## Transverse speed of sound and lattice parameter a computed for a set of crystals of space group P6_3/mmc that contain carbon

We ran r2SCAN calculations in the unnamed code on 14 crystals of space group P6_3/mmc that contain carbon and collected their transverse speed of sound and lattice parameter a in the table below. Unlike the other columns, the mean atomic mass is simply worked out from the formula.

| crystal | transverse speed of sound (km/s) | a (Å) | mean atomic mass (u) |
|---|---|---|---|
| Zr2TlC | 3.027 | 3.380 | 99.71 |
| Ta4SiC3 | 3.396 | 3.183 | 98.49 |
| Hf3AlC2 | 3.506 | 3.281 | 97.75 |
| Zr2HfC | 3.096 | 3.285 | 93.24 |
| Zr2SnC | 3.523 | 3.378 | 78.29 |
| Zr2InC | 3.588 | 3.363 | 77.32 |
| Zr2RuC | 3.205 | 3.258 | 73.88 |
| Zr2AlC | 4.319 | 3.318 | 55.36 |
| Nb3AlC2 | 4.630 | 3.116 | 54.95 |
| Al2GeC | 4.129 | 3.084 | 34.65 |
| V4SiC3 | 5.359 | 2.926 | 33.49 |
| Ti3SiC2 | 5.770 | 3.067 | 32.62 |
| Ti3AlC2 | 5.711 | 3.069 | 32.43 |
| C | 12.553 | 2.503 | 12.01 |

Crystals with a higher transverse speed of sound tend to have a lower mean atomic mass, though this is a tendency and not a strict rule. For Ta4SiC3 and Zr2HfC the rule breaks down. The transverse speed of sound is 3.396 km/s for Ta4SiC3 and 3.096 km/s for Zr2HfC, while the mean atomic mass is 98.49 u for Ta4SiC3 and 93.24 u for Zr2HfC, so the mean atomic mass of Ta4SiC3 is higher. Hf3AlC2 and Zr2RuC likewise do not follow the tendency. Although Hf3AlC2 has the higher transverse speed of sound of the two (3.506 km/s versus 3.205 km/s), Hf3AlC2 has a higher mean atomic mass, with 97.75 u versus 73.88 u for Zr2RuC. No crystal in the table has a transverse speed of sound above that of C (12.553 km/s) or below that of Zr2TlC (3.027 km/s). Averaged over the 6 crystals that contain zirconium, the transverse speed of sound is 3.460 km/s, compared with 5.632 km/s for the remaining ones.